Calculated net spin moments per atom of crystals of two elements

I calculated the net spin moments per atom of 16 crystals of two elements with PBE in FLEUR MaX-R8.1 and list the results in the table below. Before these calculations, I relaxed the crystal structures with a different method, PBEsol. The mean atomic mass is taken from the formula of each crystal and does not come from the computations.

| crystal | structure | net moment per atom (μB) | mean atomic mass (u) |
|---|---|---|---|
| NiPt | P-3m1 | 0.503 | 127 |
| Co4N | Pm-3m | 1.236 | 50 |
| Gd2In | P6_3/mmc | 5.002 | 143 |
| CrSe | NiAs type | 1.638 | 65 |
| Co7Mo6 | R-3m | 0.136 | 76 |
| CoRh | Imma | 0.993 | 81 |
| Fe3Ni | Fm-3m | 2.118 | 57 |
| Ni2Cu3 | R-3m | 0.143 | 62 |
| NbFe | CsCl type | 0.467 | 74 |
| FeCo2 | P-3m1 | 1.870 | 58 |
| CrNi3 | R-3m | 0.000 | 57 |
| Co3Ir2 | R-3m | 0.989 | 112 |
| Co3Ir | P-6m2 | 1.262 | 92 |
| Co6Cu | P-3m1 | 1.348 | 60 |
| FeCo | Imma | 1.866 | 57 |
| FeSn2 | I4/mcm | 0.000 | 98 |

Sorting the crystals by net spin moment per atom reveals no clear pattern in the mean atomic mass.